Computed minimum direct gap and electron affinity across a set of films with (110) faces

Using VASP 6.6.1, the minimum direct gap and electron affinity of the 11 films with (110) faces collected in this table were computed with PBEsol.

| crystal | crystal structure | film | minimum direct gap (eV) | electron affinity (eV) |
|---|---|---|---|---|
| Zn3Se2O(110) | – | 12 Å, O at the surface | 0.43 | 4.78 |
| AlAs(110) | zinc blende | 10.0 Å | 1.22 | 4.67 |
| ZnSiAs2(110) | I-42d | 4.0 Å | 1.18 | 4.36 |
| InSb(110) | – | 9 Å, Sb at the surface | 0.80 | 3.86 |
| ZrCoBi(110) | half-Heusler | 4.3 Å | 0.43 | 3.81 |
| ZnTe(110) | zinc blende | 15.0 Å | 1.60 | 3.53 |
| Si3Ge2(110) | C2/m | 7.7 Å, H-capped | 1.54 | 3.38 |
| Ba2YNbO6(110) | – | 9 Å, O at the surface | 2.39 | 2.96 |
| Mg2ZnSnO4(110) | I4mm | 6.5 Å | 2.12 | 2.66 |
| BaS(110) | rock salt | 15.7 Å | 1.61 | 2.27 |
| CsF(110) | rock salt | 8.5 Å | 4.43 | 0.76 |

In most cases, a larger electron affinity goes together with a smaller minimum direct gap. An exception is AlAs(110): its electron affinity (4.67 eV) is larger than that of ZrCoBi(110) (3.81 eV), yet its minimum direct gap, 1.22 eV, is larger than that of ZrCoBi(110) (0.43 eV). Another exception concerns Ba2YNbO6(110) and BaS(110): Ba2YNbO6(110) has the larger electron affinity of the two (2.96 eV versus 2.27 eV), yet its minimum direct gap (2.39 eV) is larger than that of BaS(110) (1.61 eV).